### Computed density of states near the Fermi level and surface energy of films that contain titanium

The density of states near the Fermi level and surface energy of 11 films that contain titanium, calculated at the r2SCAN level with VASP, are listed in the table.

```
crystal        crystal structure    film  DOS within 0.2 eV of the Fermi level (states/eV per atom)  surface energy (J/m²)
HfTi3(0001)             P6_3/mmc   4.7 Å                                                        1.6                  1.924
TiNbAl6(010)                C2/m   3.8 Å                                                        0.8                  2.031
TiGe2(001)                  Fddd  10.9 Å                                                        0.7                  1.651
TiMo3N2(010)                Imm2   6.3 Å                                                        0.6                  2.003
TiAu4(101)                  I4/m  10.1 Å                                                        0.6                  1.530
ZrTiN2(010)                 C2/m   6.2 Å                                                        0.5                  2.824
TiPt3(111)            Cu3Au type   9.0 Å                                                        0.5                  1.860
Ti4AlRu5(101)             P4/mmm   6.0 Å                                                        0.4                  3.063
ZrTi2N3(001)                Immm  13.8 Å                                                        0.4                  3.022
TiWO4(100)                Pmn2_1   4.3 Å                                                        0.3                  1.627
TiC(001)               rock salt   6.4 Å                                                        0.2                  1.831
```

The highest density of states near the Fermi level is found for HfTi3(0001) (1.6 states/eV per atom), the lowest for TiC(001) (0.2 states/eV per atom). No clear relation between density of states near the Fermi level and surface energy is apparent in this set.